Elastic constant C44, elastic constant C11 and Poisson's ratio in a set of crystals that contain platinum

Listed below are 8 crystals that contain platinum together with their elastic constant C44, elastic constant C11 and Poisson's ratio, each obtained from an EAM calculation in LAMMPS.

```json
[
  {"crystal": "Pt5Mo", "structure": "P-62m", "C44 (GPa)": 32, "C11 (GPa)": 343.1, "Poisson's ratio": 0.40},
  {"crystal": "Cu3AgPt2", "structure": "P3m1", "C44 (GPa)": 38, "C11 (GPa)": 241.2, "Poisson's ratio": 0.36},
  {"crystal": "Ni2CuPt", "structure": "P3m1", "C44 (GPa)": 46, "C11 (GPa)": 249.4, "Poisson's ratio": 0.35},
  {"crystal": "TiPt4Mo", "structure": "F-43m", "C44 (GPa)": 60, "C11 (GPa)": 269.8, "Poisson's ratio": 0.37},
  {"crystal": "Fe7Pd6Pt", "structure": "P4/mmm", "C44 (GPa)": 86, "C11 (GPa)": 275.4, "Poisson's ratio": 0.36},
  {"crystal": "CoNi2Pt3", "structure": "P4/mmm", "C44 (GPa)": 90, "C11 (GPa)": 315.0, "Poisson's ratio": 0.38},
  {"crystal": "Co6NiPt", "structure": "P4/mmm", "C44 (GPa)": 96, "C11 (GPa)": 221.7, "Poisson's ratio": 0.35},
  {"crystal": "Ni3Pt", "structure": "Cu3Au type", "C44 (GPa)": 104, "C11 (GPa)": 263.0, "Poisson's ratio": 0.35}
]
```

Crystals with a higher Poisson's ratio tend, on the whole, to have a higher elastic constant C11 as well. An exception is Cu3AgPt2 compared with Ni3Pt: although the Poisson's ratio of Cu3AgPt2 is higher (0.36 against 0.35), its elastic constant C11 is lower (241.2 GPa against 263.0 GPa). Averaged over the 4 crystals that contain nickel, the Poisson's ratio is 0.36. For the remaining crystals the average is 0.37.